## Mean nearest-neighbour distance, density and formation energy for a set of crystals of three elements

For 10 crystals of three elements I calculated the mean nearest-neighbour distance, density and formation energy with PET-MAD-S 1.6, running the calculations in UPET. The table lists the results. The mean atomic mass follows from the chemical formula alone, so it is not a computed result.

```
crystal   structure  mean nearest-neighbour distance (Å)  density (g/cm³)  mean atomic mass (u)  formation energy (eV/atom)
GeSn5N8         I-4                                 1.97              6.4                 55.59                       0.174
Zn3Te2Se      P-3m1                                 2.77              6.7                 88.39                      -0.333
Pd4SiGe3         Pm                                 2.48              8.8                 83.96                      -0.432
HfTiSi4        F222                                 2.58              6.2                 56.45                      -0.477
ZrHfGe2        Pmmn                                 2.74              9.2                103.74                      -0.521
NaBeAs     P6_3/mmc                                 2.51              3.2                 35.64                      -0.536
MgZnTe2       P-4m2                                 2.69              4.6                 86.22                      -0.826
CdPbCl4      P4/mmm                                 2.89              5.0                 76.90                      -1.261
NaAgCl2        P3m1                                 2.79              3.8                 50.44                      -1.374
K2MgCl4      I4/mmm                                 2.65              2.1                 34.90                      -2.239
```

I find the highest formation energy for GeSn5N8 (0.174 eV/atom) and the lowest formation energy for K2MgCl4 (-2.239 eV/atom). Crystals with a higher formation energy mostly have a higher density as well. GeSn5N8 has a higher formation energy than ZrHfGe2 (0.174 eV/atom against -0.521 eV/atom), yet its density is lower (6.4 g/cm³ against 9.2 g/cm³). The 3 crystals that contain chlorine have a mean formation energy of -1.625 eV/atom, the others one of -0.422 eV/atom.